## Point defects in crystals that contain hafnium, calculated change in volume per atom, distance to the site's neighbours and gap between filled and empty levels

For 9 point defects in crystals that contain hafnium, change in volume per atom, distance to the site's neighbours and gap between filled and empty levels were calculated with r2SCAN+rVV10, using the unnamed plane-wave code.

| crystal | crystal structure | defect | change in volume (%) | mean distance to neighbours (Å) | gap between filled and empty levels (eV) |
|---|---|---|---|---|---|
| Hf2PtS6 | P-3m1 | I-doped, cell of 36 atoms | 2.1 | 2.9274 | 0.0 |
| HfO2 | P4_2/nmc | Re-doped, cell of 48 atoms | -0.9 | 1.9934 | 0.6 |
| ZrHf3S8 | P-3m1 | Y-doped, cell of 36 atoms | 0.3 | 2.6827 | 0.0 |
| HfS3 | P2_1/m | I-doped, cell of 32 atoms | 1.4 | 2.8888 | 0.0 |
| SrHfO3 | I4/mcm | Zr-doped, cell of 40 atoms | 0.2 | 2.0839 | 4.6 |
| HfCu2Se3 | C2/m | P-doped, cell of 24 atoms | -1.6 | 2.5233 | 0.0 |
| HfSe2 | CdI2 type | Re-doped, cell of 54 atoms | -0.7 | 2.5856 | 0.6 |
| HfPtSn2S8 | P3m1 | Se-doped, cell of 36 atoms | 0.7 | 2.6671 | 1.0 |
| BaHfN2 | P4/nmm | Ti-doped, cell of 32 atoms | -1.4 | 2.0583 | 1.5 |

A larger change in volume per atom is mostly found in crystals whose distance to the site's neighbours is larger. An exception: P-doped HfCu2Se3 has a larger distance to the site's neighbours than Re-doped HfO2 (2.5233 Å against 1.9934 Å), while its change in volume per atom is smaller (-1.6 % against -0.9 %). Among the 4 crystals that contain sulfur, the mean change in volume per atom is 1.1 %. Among the others it is -0.9 %. Zr-doped SrHfO3 and Ti-doped BaHfN2 match in distance to the site's neighbours (2.0839 Å against 2.0583 Å) but not in change in volume per atom (0.2 % against -1.4 %).